The table below lists the volume per atom, maximum zone-centre phonon frequency without LO shift, elastic constant C11 and transverse speed of sound of 9 crystals that contain tin, calculated with PBE in SIESTA.

| crystal | structure | volume per atom (Å³) | max. phonon at Γ, no LO shift (cm⁻¹) | C11 (GPa) | transverse speed of sound (km/s) |
|---|---|---|---|---|---|
| SrTi2SnO6 | Fm-3m | 12.244 | 795.83 | 304.48 | 4.3 |
| Sc3SnN | Pm-3m | 17.849 | 464.93 | 206.66 | 3.9 |
| LiMgPtSn | F-43m | 17.318 | 342.43 | 114.90 | 2.3 |
| Si4SnC5 | I-4m2 | 11.696 | 868.23 | 426.81 | 6.1 |
| CuSn2 | fluorite | 23.058 | 132.18 | 108.11 | 1.4 |
| LiMgPdSn | F-43m | 17.520 | 359.90 | 97.79 | 2.5 |
| Sc2SnPbO6 | R-3 | 14.820 | 637.10 | 222.80 | 3.1 |
| ZrNiSn | half-Heusler | 19.388 | 224.45 | 237.93 | 3.1 |
| K4SnTe4 | P-43m | 42.796 | 175.93 | 24.76 | 1.3 |

- For most pairs of crystals in the table, the one with the higher transverse speed of sound also has the higher elastic constant C11.
- One departure from the trend concerns Sc3SnN and ZrNiSn. With 3.9 km/s against 3.1 km/s, Sc3SnN has the higher transverse speed of sound, but its elastic constant C11 (206.66 GPa) is lower than that of ZrNiSn (237.93 GPa).
- Among the crystals in the table, Si4SnC5 has the highest transverse speed of sound, at 6.1 km/s, and K4SnTe4 has the lowest transverse speed of sound, at 1.3 km/s.